Below are 11 point defects in crystals that contain palladium with their maximum shift of a host atom and outward shift of the neighbours. All values were calculated with PET-MAD-S 1.6 in UPET.

| crystal | crystal structure | defect | max. shift of a host atom (Å) | mean outward shift of neighbours (Å) |
|---|---|---|---|---|
| CuPd3 | I4/mmm | Pd-on-Cu antisite, cell of 32 atoms | 0.036 | 0.03 |
| PdPt | P4/mmm | Pt vacancy, −0.5% biaxial strain in the (001) plane, cell of 31 atoms | 0.056 | -0.04 |
| Pd4Pt | R-3m | Pd vacancy (next to 9 Pd and 3 Pt), cell of 34 atoms | 0.057 | -0.05 |
| AuPd2 | Immm | Au vacancy, cell of 26 atoms | 0.090 | -0.05 |
| CdPd5As | P4/mmm | Pd-on-As antisite, cell of 28 atoms | 0.102 | 0.10 |
| NiPdSi2 | Pmc2_1 | Pd-on-Ni antisite, cell of 32 atoms | 0.105 | 0.06 |
| PdSe2 | Pa-3 | Se vacancy, cell of 23 atoms | 0.145 | 0.01 |
| LaPd2Sb2 | P4/nmm | Sb-on-Pd antisite (4-fold site), cell of 30 atoms | 0.275 | 0.25 |
| AgAuPd6Sn4 | P-3m1 | Sn vacancy (next to 3 Au and 8 Pd), cell of 35 atoms | 0.503 | 0.01 |
| SrPd2 | cubic Laves | Sr vacancy, cell of 23 atoms | 0.525 | -0.06 |
| La2Au5Pd5 | P-3m1 | La vacancy, cell of 35 atoms | 0.667 | -0.04 |

The maximum shift of a host atom and the outward shift of the neighbours seem to vary quite independently of each other in these crystals. The Sb-on-Pd antisite in LaPd2Sb2 has the largest outward shift of the neighbours in the table, at 0.25 Å, and the Sr vacancy in SrPd2 the smallest, at -0.06 Å.